The values of mean nearest-neighbour distance and band gap shown here for 7 crystals that contain phosphorus come from PBE+D4 calculations carried out in CP2K. Calculations with PBE+D4 generally underestimate band gaps compared with measurement.

```
crystal,mean nearest-neighbour distance (Å),band gap (eV)
In4As2PN (I-4),2.368,0.00
Al4As2PN (I-4),2.122,0.93
Ga4As2PN (I-4),2.164,0.42
Al2SbP (Pmn2_1),2.432,0.45
In4SbAsP2 (Pmm2),2.632,0.00
In6Sb3AsP2 (Pmm2),2.692,0.00
NaAg2PS4 (I-4),2.260,1.39
```

- In this set, Al4As2PN has the smallest mean nearest-neighbour distance, at 2.122 Å, and In6Sb3AsP2 the largest mean nearest-neighbour distance, at 2.692 Å.
- The band gap and the mean nearest-neighbour distance run roughly against each other in this table, in that a larger band gap usually comes with a smaller mean nearest-neighbour distance.
- Comparing Al2SbP and In4As2PN shows an exception. The band gap is larger for Al2SbP (0.45 eV) than for In4As2PN (0.00 eV). The mean nearest-neighbour distance, however, is larger for Al2SbP (2.432 Å) than for In4As2PN (2.368 Å).
- The mean nearest-neighbour distance increases step by step along Al4As2PN 2.122 Å, Ga4As2PN 2.164 Å, In4As2PN 2.368 Å, in which one element is replaced by the one below it in the same group.